# Electron affinity, ionisation energy, band gap and mean nearest-neighbour distance for a set of films that contain oxygen

This table collects electron affinity, ionisation energy, band gap and mean nearest-neighbour distance for 9 films that contain oxygen, each calculated with PBEsol+D3 in SIESTA.

\begin{tabular}{lrrrrrr}
\hline
crystal & crystal structure & film & electron affinity (eV) & ionisation energy (eV) & band gap (eV) & mean nearest-neighbour distance (Å) \\
\hline
LaAuO2(11-20) & R-3m & 3.9 Å & 1.37 & 4.50 & 3.13 & 2.050 \\
Si2N2O(010) & Cmc2\_1 & 11.1 Å & 3.56 & 6.66 & 3.10 & 1.663 \\
K2Zn6O7(100) & P4\_2/mnm & 10.8 Å & 3.94 & 5.16 & 1.22 & 2.015 \\
ZnO(110) & zinc blende & 8.1 Å & 4.36 & 5.82 & 1.46 & 1.921 \\
CdO(11-20) & wurtzite & 3.6 Å & 4.82 & 6.12 & 1.30 & 2.111 \\
Zn2CdO3(110) & Cmc2\_1 & 10.1 Å & 4.87 & 5.78 & 0.92 & 1.969 \\
GeO2(0001) & P3\_121 & 9.4 Å & 5.37 & 8.00 & 2.63 & 1.766 \\
In2O3(0001) & R-3c & 9.7 Å & 5.46 & 6.91 & 1.45 & 2.097 \\
In2Ge2O7(110) & C2/m & 10.6 Å & 5.88 & 7.34 & 1.45 & 1.850 \\
\hline
\end{tabular}

The ionisation energy is highest for GeO2(0001) and lowest for LaAuO2(11-20), at 8.00 eV and 4.50 eV respectively. On the whole, electron affinity follows ionisation energy: where the ionisation energy is higher, the electron affinity tends to be larger. Si2N2O(010) and Zn2CdO3(110) go against this: Si2N2O(010) has the higher ionisation energy of the two (6.66 eV against 5.78 eV), yet its electron affinity is smaller, 3.56 eV against 4.87 eV. Averaged over the 3 crystals that contain zinc, the ionisation energy is 5.59 eV. The remaining crystals average 6.59 eV.